Computed work function and density of states near the Fermi level of selected films with (100) faces

The following table gives calculated work function and density of states near the Fermi level for 18 films with (100) faces. The calculations used r2SCAN and were carried out with VASP 6.6.1. Before the present calculations, each structure was relaxed with PBEsol.

```
crystal          crystal structure                    film  work function (eV)  DOS within 0.2 eV of the Fermi level (states/eV per atom)
RuO2(100)                 P4_2/mnm                   4.5 Å                 5.5                                                       0.86
CoNiSi4(100)                  Pmmn                   7.5 Å                 5.1                                                       0.38
VNi3(100)                   I4/mmm                   7.0 Å                 4.8                                                       1.16
Pd2TeSe3(100)                 P2_1                  12.6 Å                 4.8                                                       0.43
TlNi2S2(100)                I4/mmm                   7.4 Å                 4.7                                                       0.93
EuRh2As2(100)               I4/mmm                   4.0 Å                 4.6                                                       1.08
CuAg2Sn(100)                Pmn2_1                   9.2 Å                 4.5                                                       0.24
Ag3Sn(100)                    Pmmn                   9.6 Å                 4.5                                                       0.26
CoCu2(100)                  I4/mmm                   4.9 Å                 4.4                                                       0.68
KMg3Hg2Bi3(100)                  –  7 Å, Hg at the surface                 4.4                                                       0.64
NiAg2Sn(100)                Pmn2_1                   4.6 Å                 4.3                                                       0.53
YNiSi3(100)                   Cmmm                   7.8 Å                 4.3                                                       0.42
MnFe6(100)                    C2/m                   4.4 Å                 4.2                                                       0.97
BaNiS2(100)                 P4/nmm                   4.3 Å                 4.0                                                       0.87
ScAu2(100)                  I4/mmm                   8.8 Å                 3.9                                                       0.51
Zr2Pd(100)                  I4/mmm                   8.3 Å                 3.6                                                       0.90
HfWO4(100)                    Pmmm                   7.6 Å                 3.5                                                       0.19
LiZr(100)                   P4/nmm                   4.5 Å                 3.3                                                       0.97
```

No systematic connection between the work function and the density of states near the Fermi level is apparent in these data. Of the crystals listed, RuO2(100) has the largest work function (5.5 eV) and LiZr(100) the smallest (3.3 eV).